## Mean nearest-neighbour distance and surface energy for a set of films that contain titanium

Listed here are the mean nearest-neighbour distance and surface energy of 6 films that contain titanium, as obtained from PET-OMat-S calculations run in UPET.

```
crystal           crystal structure   film  mean nearest-neighbour distance (Å)  surface energy (J/m²)
TiTe2(001)                    Fd-3m  8.1 Å                                 2.71                   0.28
TiAl2Cu(100)                   Imm2  8.2 Å                                 2.55                   1.36
ZrTiSi4(010)                   Pmmn  7.2 Å                                 2.51                   1.56
TiSi(001)                      Pnma  7.5 Å                                 2.47                   2.32
La2MgTiO6(11-20)                R-3  8.4 Å                                 2.03                   0.90
TiCrC2(11-20)                  R-3m  4.4 Å                                 1.99                   2.74
```

Of the crystals in the table, TiTe2(001) has the largest mean nearest-neighbour distance (2.71 Å) and TiCrC2(11-20) the smallest (1.99 Å). In most cases, the crystals with a higher surface energy are those with a smaller mean nearest-neighbour distance. Compare ZrTiSi4(010) with La2MgTiO6(11-20). The surface energy of ZrTiSi4(010) is higher (1.56 J/m² against 0.90 J/m²), while its mean nearest-neighbour distance is larger (2.51 Å against 2.03 Å), contrary to the tendency.